Calculated maximum zone-centre phonon frequency without LO shift, longitudinal speed of sound and density of crystals of space group Pm that contain tin

The table below gives the maximum zone-centre phonon frequency without LO shift, longitudinal speed of sound and density of 21 crystals of space group Pm that contain tin. All values were obtained from MACE-MPA-0 calculations carried out in MACE.

| crystal | max. phonon at Γ, no LO shift (cm⁻¹) | longitudinal speed of sound (km/s) | density (g/cm³) |
|---|---|---|---|
| Si3Ge2SnN8 | 946.4 | 7.54 | 4.49 |
| Si2GeSnO8 | 855.2 | 8.73 | 5.44 |
| HfSi2SnO8 | 853.1 | 7.69 | 6.52 |
| ZrSi2SnO8 | 850.2 | 8.33 | 5.24 |
| SiGe2SnO8 | 820.6 | 8.10 | 5.83 |
| NaLiLa2Sn4O12 | 675.9 | 6.05 | 6.16 |
| MgZn2SnO4 | 503.5 | 4.51 | 4.97 |
| Zn2CdSnO4 | 495.0 | 3.75 | 6.02 |
| Mn3Ni3Sn2 | 235.1 | 4.45 | 8.43 |
| CoNi3Cu2Sn2 | 221.4 | 4.78 | 9.37 |
| Ni3Cu3Sn2 | 217.9 | 4.60 | 9.24 |
| CoNi2Cu3Sn2 | 217.2 | 4.59 | 9.31 |
| Ni3CuAg2Sn2 | 198.3 | 3.98 | 9.48 |
| Ni3Au3Sn2 | 195.1 | 3.38 | 12.83 |
| NiCu4AgSn2 | 187.9 | 4.06 | 9.14 |
| Ni4CuAg7Sn4 | 186.4 | 3.42 | 9.38 |
| Cu5AgSn2 | 182.5 | 3.84 | 9.01 |
| NiCu3Ag2Sn2 | 176.0 | 3.70 | 9.22 |
| CuAg2Sn | 151.9 | 3.26 | 9.27 |
| Ag2PdSn | 148.6 | 3.26 | 9.97 |
| Zn3Ag3Sn2 | 146.6 | 2.87 | 8.01 |

Of the crystals considered, Ni3Au3Sn2 has the highest density, at 12.83 g/cm³, whereas Si3Ge2SnN8, at 4.49 g/cm³, has the lowest. The maximum zone-centre phonon frequency without LO shift broadly decreases as the density increases across the table.

The comparison of CoNi3Cu2Sn2 with Zn3Ag3Sn2 runs counter to this trend. Although CoNi3Cu2Sn2 has the higher density of the two (9.37 g/cm³ against 8.01 g/cm³), its maximum zone-centre phonon frequency without LO shift is higher (221.4 cm⁻¹ against 146.6 cm⁻¹). CoNi2Cu3Sn2 and Cu5AgSn2 likewise run against the trend, since CoNi2Cu3Sn2 has the higher density (9.31 g/cm³ against 9.01 g/cm³) but a higher maximum zone-centre phonon frequency without LO shift (217.2 cm⁻¹ against 182.5 cm⁻¹). Separating the table into the 7 crystals that contain oxygen and the others gives mean densities of 5.74 g/cm³ and 9.08 g/cm³ respectively.